Crystals of space group P-3m1: mean nearest-neighbour distance and elastic constant C33

Listed below are 7 crystals of space group P-3m1 together with their mean nearest-neighbour distance and elastic constant C33. The values come from r2SCAN calculations performed in the unnamed plane-wave code.

| crystal | mean nearest-neighbour distance (Å) | C33 (GPa) |
|---|---|---|
| ScInCu2O4 | 1.90 | 373.62 |
| HfNb2CN2 | 2.21 | 464.44 |
| ZrHf2C2N | 2.29 | 496.75 |
| YIn2N3 | 2.36 | 330.90 |
| AlCu2Pt | 2.58 | 304.18 |
| AlCu2Ag | 2.59 | 229.96 |
| KTiS2 | 2.65 | 138.65 |

The elastic constants C33 and mean nearest-neighbour distances broadly run against each other: where the elastic constant C33 is higher, the mean nearest-neighbour distance is mostly smaller. The trend does not hold for ZrHf2C2N and ScInCu2O4. Although the elastic constant C33 of ZrHf2C2N is higher (496.75 GPa compared with 373.62 GPa), its mean nearest-neighbour distance of 2.29 Å is larger than the 1.90 Å of ScInCu2O4. The largest mean nearest-neighbour distance in the table belongs to KTiS2 (2.65 Å), and the smallest to ScInCu2O4 (1.90 Å).